### Crystals that contain zirconium compared by net spin moment per atom, density and volume per atom

Using PBEsol as implemented in the unnamed code, we obtain the net spin moment per atom, density and volume per atom of 11 crystals that contain zirconium, shown in the table.

| crystal | net moment per atom (μB) | density (g/cm³) | volume per atom (Å³) |
|---|---|---|---|
| ZrVF6 (Fm-3m) | 0.00 | 3.23 | 16.461 |
| ZrVO4 (Pmc2_1) | 0.17 | 3.27 | 17.422 |
| ZrCoN2Cl (F222) | 0.00 | 4.85 | 14.631 |
| ZrVCN (P3m1) | 0.07 | 6.60 | 10.576 |
| ZrCr2N3 (I4/mmm) | 0.88 | 6.63 | 9.896 |
| ZrHfNbVO8 (I-4) | 0.17 | 7.04 | 10.642 |
| Zr3CrMo2N6 (P3m1) | 0.17 | 7.78 | 10.698 |
| TmZrSb (I4/mmm) | 0.42 | 8.53 | 24.785 |
| ZrRu2PbO6 (P4/mmm) | 0.10 | 8.56 | 11.579 |
| ZrMn6Sn6 (P6/mmm) | 0.98 | 8.69 | 16.651 |
| ZrHfCo4Ni4 (Cmmm) | 0.61 | 9.53 | 12.896 |

The density mostly increases along with the net spin moment per atom: a larger net spin moment per atom usually comes with a higher density. ZrCr2N3 departs from this trend: its net spin moment per atom is larger than that of ZrRu2PbO6 (0.88 μB against 0.10 μB), yet its density is lower (6.63 g/cm³ against 8.56 g/cm³). For the 4 crystals that contain vanadium, we find a mean net spin moment per atom of 0.10 μB. The remaining crystals average 0.45 μB.

The results do not reveal which of these crystals can be produced. Several of them remain purely theoretical.